# Results for crystals of space group F-43m: Fermi velocity and density of states near the Fermi level

For 9 crystals of space group F-43m, the following table gives the Fermi velocity and density of states near the Fermi level as calculated with LAK in VASP 6.6.1. The calculations start from crystal structures relaxed with PBE. The mean atomic mass is given by the formula and is not a calculated result.

| crystal | mean Fermi velocity (×10⁵ m/s) | DOS within 0.2 eV of the Fermi level (states/eV per atom) | mean atomic mass (u) |
|---|---|---|---|
| TiNiWMo | 2.7 | 1.2 | 96.59 |
| NbNiWMo | 2.9 | 1.1 | 107.85 |
| FeCoNi2 | 2.9 | 1.0 | 58.04 |
| TaNiWMo | 3.1 | 1.0 | 129.86 |
| AlNiWMo | 3.2 | 0.8 | 91.37 |
| GaNiCuPd | 5.7 | 0.5 | 74.60 |
| YMgCdAu | 6.8 | 0.5 | 105.65 |
| CuAuPtSn | 10.9 | 0.3 | 143.58 |
| YMgInAu | 9.0 | 0.3 | 106.25 |

In most cases, a crystal with a higher density of states near the Fermi level has a lower Fermi velocity. The Fermi velocity is highest for CuAuPtSn, at 10.9 ×10⁵ m/s, and lowest for TiNiWMo, at 2.7 ×10⁵ m/s. The mean Fermi velocity is 8.9 ×10⁵ m/s among the 3 crystals that contain gold and 3.4 ×10⁵ m/s among the others.